For 6 crystals of space group Cmm2 that contain arsenic, lattice parameter b and lattice parameter c were calculated with PET-MAD-S 1.6 in UPET. The table sums up what came out.

| crystal | b (Å) | c (Å) |
|---|---|---|
| Al3GaSb2As2 | 8.3475 | 5.9660 |
| TaCu3As2I2 | 8.1991 | 5.9701 |
| AlGa3As2P2 | 7.8720 | 5.5670 |
| AlIn3As2N2 | 7.7737 | 5.4619 |
| Cu3AsSe2S2 | 7.6780 | 5.3894 |
| AlGa3As2N2 | 7.1572 | 5.1487 |

The lattice parameter b is largest for Al3GaSb2As2, at 8.3475 Å, and smallest for AlGa3As2N2, at 7.1572 Å. In most cases a larger lattice parameter c goes along with a larger lattice parameter b. Compare TaCu3As2I2 with Al3GaSb2As2: TaCu3As2I2 has the larger lattice parameter c, 5.9701 Å against 5.9660 Å, and still its lattice parameter b is smaller, 8.1991 Å against 8.3475 Å.